The table below lists the maximum gap near the Fermi level, maximum shift of a host atom and outward shift of the neighbours of 7 point defects in crystals that contain platinum, calculated with GFN1-xTB in tblite.

| crystal | crystal structure | defect | max. gap near the Fermi level (eV) | max. shift of a host atom (Å) | mean outward shift of neighbours (Å) |
|---|---|---|---|---|---|
| Pt3Se5S | – | Pt-on-Se antisite (site 3 of 5), sheet, cell of 27 atoms | 1.1 | 0.029 | -0.011 |
| PtS2 | – | S-on-Pt antisite, sheet, cell of 36 atoms | 1.1 | 0.106 | -0.101 |
| Pt4Se7S | – | Pt-on-Se antisite (site 1 of 5), sheet, cell of 24 atoms | 1.0 | 0.034 | -0.016 |
| PtSe2 | – | Se vacancy, sheet, cell of 35 atoms | 0.7 | 0.301 | -0.226 |
| Zr3PtS8 | R-3m | Pt-on-Zr antisite, cell of 24 atoms | 0.2 | 0.082 | -0.030 |
| PtSeS | – | Pt-on-S antisite, sheet, cell of 36 atoms | 1.2 | 0.058 | -0.011 |
| Pt4SeS7 | – | Se-on-S antisite (site 3 of 3), sheet, cell of 36 atoms | 1.4 | 0.037 | 0.005 |

Among these crystals, the Pt-on-Se antisite in Pt3Se5S has the smallest maximum shift of a host atom (0.029 Å) and the Se vacancy in PtSe2 the largest (0.301 Å). Compare the maximum shift of a host atom and outward shift of the neighbours columns: a larger maximum shift of a host atom tends to go with a smaller outward shift of the neighbours. The Pt-on-Se antisite in Pt4Se7S and the Pt-on-S antisite in PtSeS break the rule: the Pt-on-S antisite in PtSeS has a larger maximum shift of a host atom (0.058 Å against 0.034 Å) and still a larger outward shift of the neighbours (-0.011 Å against -0.016 Å).